This section reports calculated density and volume per atom for 8 crystals that contain bromine. All values were obtained with PBEsol as implemented in the unnamed plane-wave code.

```
crystal,structure,density (g/cm³),volume per atom (Å³)
K2Br,antifluorite,1.94,45.1
KBr,NiAs type,2.80,35.3
RbBr,Cm,3.91,35.1
Cs2BrF,R-3m,4.34,34.9
RbBr,CsCl type,4.07,33.7
Ce3CoBr3,Pm-3m,6.19,27.5
MnBr2,CdI2 type,4.37,27.2
BeBr2,CdCl2 type,4.68,20.0
```

Across the table, the volume per atom tends to decrease as the density increases, though not in every case. Not every pair follows the trend, however. Cs2BrF has a higher density than RbBr (CsCl type), with 4.34 g/cm³ compared with 4.07 g/cm³, but its volume per atom of 34.9 Å³ is larger than the 33.7 Å³ of RbBr (CsCl type). In the case of Cs2BrF and RbBr (CsCl type), the larger volume per atom of Cs2BrF is more than compensated by its mean atomic mass of 91.18 u, compared with 82.69 u. As a result, Cs2BrF is the denser of the two. Of the crystals in the table, Ce3CoBr3 has the highest density at 6.19 g/cm³, and K2Br the lowest at 1.94 g/cm³.